### Hafnium-doped crystals: change in volume per atom, distance to the site's neighbours and substitution energy

The values of change in volume per atom, distance to the site's neighbours and substitution energy in this table are calculated, not measured. They come from SevenNet-l3i5 runs in SevenNet 0.13.0 for 7 hafnium-doped crystals.

| crystal | crystal structure | defect | change in volume (%) | mean distance to neighbours (Å) | substitution energy (eV) |
|---|---|---|---|---|---|
| V | bcc | Hf-doped, cell of 32 atoms | 1.930 | 2.720 | 0.5 |
| Ti3Au | Pm-3n | Hf-doped, cell of 32 atoms | 1.150 | 3.016 | 0.3 |
| TiAl3 | I4/mmm | Hf-doped, cell of 36 atoms | 1.017 | 2.888 | 0.2 |
| TiPd3 | P6_3/mmc | Hf-doped, cell of 48 atoms | 0.578 | 2.815 | -0.7 |
| Nb3B2 | P4/mbm | Hf-doped, cell of 30 atoms | 0.515 | 2.509 | 0.0 |
| InN | rock salt | Hf-doped, cell of 32 atoms | -0.180 | 2.244 | -4.1 |
| ZrTiN2 | R-3m | Hf-doped, cell of 28 atoms | -0.324 | 2.239 | -0.3 |

The substitution energy is highest for Hf-doped V, with 0.5 eV. It is lowest for Hf-doped InN, with -4.1 eV. Where the substitution energy is higher, the change in volume per atom is mostly larger too. Compare Hf-doped Nb3B2 with Hf-doped TiPd3. The substitution energy of Hf-doped Nb3B2 is higher, at 0.0 eV versus -0.7 eV. Its change in volume per atom, at 0.515 % versus 0.578 %, is smaller all the same.